Calculated Drude plasma energy, mean nearest-neighbour distance, product of resistivity and mean free path and formation energy for crystals that contain aluminium

For 6 crystals that contain aluminium, the table gives the Drude plasma energy, mean nearest-neighbour distance, product of resistivity and mean free path and formation energy as calculated with PBEsol. The calculations were run in VASP.

| crystal | structure | Drude plasma energy (eV) | mean nearest-neighbour distance (Å) | resistivity × mean free path (×10⁻¹⁶ Ω m²) | formation energy (eV/atom) |
|---|---|---|---|---|---|
| Al2RhMo | P4/mmm | 6.3 | 2.6354 | 7.89 | -0.4981 |
| Al2CoCu | Heusler | 6.2 | 2.5009 | 7.91 | -0.3895 |
| Al3CoCu2 | P4/mmm | 5.7 | 2.5034 | 11.27 | -0.3556 |
| TiAl | P-3m1 | 4.4 | 2.7722 | 10.98 | -0.1543 |
| AlCo2Mo | Heusler | 4.2 | 2.5183 | 8.49 | -0.2018 |
| ScAl | Fd-3m | 4.2 | 2.9096 | 9.53 | -0.0804 |

ScAl has the highest formation energy in the table, -0.0804 eV/atom, and Al2RhMo the lowest, -0.4981 eV/atom. There is a general tendency for the Drude plasma energy to fall as the formation energy rises, though not in every case. This does not hold for TiAl and AlCo2Mo. Although TiAl has a higher formation energy, -0.1543 eV/atom against -0.2018 eV/atom, its Drude plasma energy of 4.4 eV is higher than the 4.2 eV of AlCo2Mo.